# Results for films with (110) faces that contain oxygen: work function and maximum atomic spin moment

For 13 films with (110) faces that contain oxygen, the work function and maximum atomic spin moment were calculated with PBE using VASP. The results are tabulated below.

| crystal | crystal structure | film | work function (eV) | max. spin moment of an atom (μB) |
|---|---|---|---|---|
| HfVO4(110) | I4_1md | 9.5 Å | 4.97 | 1.500 |
| MnNiO2(110) | P4/mmm | 6.5 Å | 3.68 | 4.256 |
| MoSO(110) | half-Heusler | 9.8 Å | 4.51 | 1.341 |
| MnZn2CdO4(110) | – | 9 Å, Mn at the surface | 4.11 | 4.406 |
| SrEuO2(110) | P4/mmm | 5.1 Å | 2.16 | 6.517 |
| Na6Cu2HgO6(110) | – | 7 Å, Cu at the surface | 4.27 | 0.353 |
| Mn2CoO3(110) | – | 9 Å, Co at the surface | 4.11 | 4.225 |
| Mn2CdO3(110) | – | 9 Å, Cd at the surface | 4.37 | 4.054 |
| Mn2FeO3(110) | – | 9 Å, Fe at the surface | 3.76 | 4.219 |
| Zn2CuO3(110) | – | 10 Å, Cu at the surface | 5.76 | 0.423 |
| Ti3SeO5(110) | – | 10 Å, Se at the surface | 5.49 | 0.335 |
| GdO(110) | zinc blende | 5.7 Å | 2.83 | 6.746 |
| Mg7Ni2O9(110) | – | 14 Å, Ni at the surface | 5.54 | 1.500 |

Where the maximum atomic spin moment was larger, the work function was usually smaller. Against this, Mg7Ni2O9(110) had a larger maximum atomic spin moment than Na6Cu2HgO6(110) (1.500 μB and 0.353 μB), while its work function was larger (5.54 eV and 4.27 eV). GdO(110) had the largest maximum atomic spin moment, at 6.746 μB, and Ti3SeO5(110) the smallest, at 0.335 μB.